Calculated formation energy and density for crystals that contain silver

For 10 crystals that contain silver, the formation energy and density were obtained from PBEsol calculations carried out in VASP, and the results are compiled below.

```
crystal          structure  formation energy (eV/atom)  density (g/cm³)
Ni2CuAg            Heusler                       0.246            9.809
CdAg2Sn            Heusler                       0.037            9.405
Ni4Ag2Au3Sn3         P-3m1                      -0.075           12.384
ZnAg2SnTe4            Aem2                      -0.117            6.022
Mg5AgAu6              P3m1                      -0.172           10.819
La3ZnAg2             P-3m1                      -0.236            7.406
InAgTeS         I2_12_12_1                      -0.296            5.661
Nb4Zn2Al6AgSi3        Pmm2                      -0.308            5.808
Ga4Ag2As2SeS3           C2                      -0.398            5.126
RbHfAgTe3           P2_1/m                      -0.753            6.677
```

The upper end of the density range is occupied by Ni4Ag2Au3Sn3 (12.384 g/cm³) and the lower end by Ga4Ag2As2SeS3 (5.126 g/cm³). Crystals with a higher density tend to show a higher formation energy as well. One counterexample is found in RbHfAgTe3, whose density is higher than that of InAgTeS (6.677 g/cm³ against 5.661 g/cm³) while its formation energy is lower (-0.753 eV/atom against -0.296 eV/atom). A similar exception is presented by Ni4Ag2Au3Sn3 and Ni2CuAg. For Ni4Ag2Au3Sn3, a higher density was calculated (12.384 g/cm³, compared with 9.809 g/cm³ for Ni2CuAg), but the formation energy obtained for Ni4Ag2Au3Sn3 (-0.075 eV/atom) is lower than that of Ni2CuAg, which amounts to 0.246 eV/atom. A mean density of 6.120 g/cm³ is found for the 3 crystals that contain tellurium, and of 8.680 g/cm³ for the others.

Calculations of this kind do not indicate whether all of the listed crystals can be prepared, and some have been proposed only in theory.